Calculated bulk modulus, formation energy and Grüneisen parameter of crystals of three elements

The values in this table are calculated bulk modulus, formation energy and Grüneisen parameter for 15 crystals of three elements, obtained with LDA as implemented in VASP.

```
crystal       structure  bulk modulus (GPa)  formation energy (eV/atom)  Grüneisen parameter at 300 K
HgCdSe2           P-4m2               57.79                     -0.3596                         0.236
MgZnTe2           P-4m2               45.87                     -0.5948                         0.580
VGaO4              Cmcm              109.36                     -2.4622                         0.648
ScAlN2             C2/m              195.41                     -1.8592                         1.258
Na5Li3Te4         P-43m               25.00                     -0.9383                         1.304
Mg8Si3Ge          Pm-3m               58.67                     -0.2109                         1.356
Mg8SiGe3          Pm-3m               57.30                     -0.2787                         1.371
LiMgN      half-Heusler              113.25                     -0.9181                         1.374
TiNbMo2         Heusler              219.41                     -0.1180                         1.721
Mg2AgRh         Heusler              110.23                     -0.3740                         1.904
LiGa2Ir         Heusler              150.21                     -0.5438                         1.920
ScAl3N4           Pm-3m              255.16                     -1.6487                         1.966
CdGeN2             R-3m              204.47                      0.6290                         2.027
LiPd2Ge         Heusler              155.55                     -0.6478                         2.316
ScAlN2           P4/mmm              240.74                     -1.7918                         2.419
```

Where the bulk modulus is higher, the Grüneisen parameter is mostly larger too. ScAlN2 (C2/m) departs from this pattern relative to Mg2AgRh. Its bulk modulus is higher, 195.41 GPa against 110.23 GPa, while its Grüneisen parameter is smaller, 1.258 against 1.904. At nearly equal bulk modulus, 57.79 GPa for HgCdSe2 and 58.67 GPa for Mg8Si3Ge, the two crystals differ clearly in Grüneisen parameter, with 0.236 and 1.356.